For this screening we calculated the lattice parameter c and mean nearest-neighbour distance of 12 crystals of space group P6_3/mcm that contain silicon using r2SCAN as implemented in VASP, and the results are collected in the table.

| crystal | c (Å) | mean nearest-neighbour distance (Å) |
|---|---|---|
| Hf3Ti2Si3 | 5.259 | 2.67 |
| Hf5Si3 | 5.479 | 2.70 |
| Mo5Si3 | 5.043 | 2.51 |
| Zr3Ta2Si3 | 5.379 | 2.71 |
| Zr3Mo2Si3 | 5.257 | 2.68 |
| Y5Si3 | 6.398 | 2.95 |
| Mn5Si3 | 4.523 | 2.29 |
| Ti5Si3 | 5.116 | 2.56 |
| Zr3Ti2Si3 | 5.325 | 2.70 |
| Ti3W2Si3 | 5.114 | 2.55 |
| Ti3V2Si3 | 4.925 | 2.53 |
| Nb5Si3 | 5.246 | 2.61 |

- Crystals with a larger lattice parameter c mostly have a larger mean nearest-neighbour distance as well, though the trend is not strict.
- Compare Hf3Ti2Si3 with Zr3Mo2Si3: the lattice parameter c is larger for Hf3Ti2Si3 (5.259 Å against 5.257 Å), while the mean nearest-neighbour distance is smaller (2.67 Å against 2.68 Å).
- Among these crystals, Y5Si3 has the largest mean nearest-neighbour distance, at 2.95 Å, while Mn5Si3 has the smallest mean nearest-neighbour distance, at 2.29 Å.